For 6 crystals that contain copper, the Poisson's ratio, elastic constant C12, density and effective electron mass were computed with SIESTA 5.4.2 using WC. The values are collected in the table below.

```
crystal             Poisson's ratio  C12 (GPa)  density (g/cm³)  electron mass (mₑ)
LaCuO2 (P6_3/mmc)            0.3869         74             5.47                 0.8
ScInCu2O4 (P-3m1)            0.3839         75             5.51                 0.5
GaInCu2O4 (P-3m1)            0.3776         87             6.25                 0.4
AlInCu2O4 (P-3m1)            0.3741         83             5.79                 0.5
CuAsS2 (P3m1)                0.3384         57             4.64                 0.1
Ga3CuP2Se2 (P-4m2)           0.2902         34             4.79                 0.1
```

Within this set, GaInCu2O4 shows the highest elastic constant C12 and Ga3CuP2Se2 the lowest. The table shows a general tendency for the elastic constant C12 to rise with the density, even if individual crystals depart from it. A comparison of Ga3CuP2Se2 with CuAsS2 runs the other way. With 4.79 g/cm³ against 4.64 g/cm³, the density of Ga3CuP2Se2 is higher, while its elastic constant C12, 34 GPa against 57 GPa, is lower. The 3 crystals that contain indium have a mean elastic constant C12 of 82 GPa, compared with 55 GPa for the rest. Calculations of this kind do not show whether all of these crystals can be made. Some of them exist only on paper.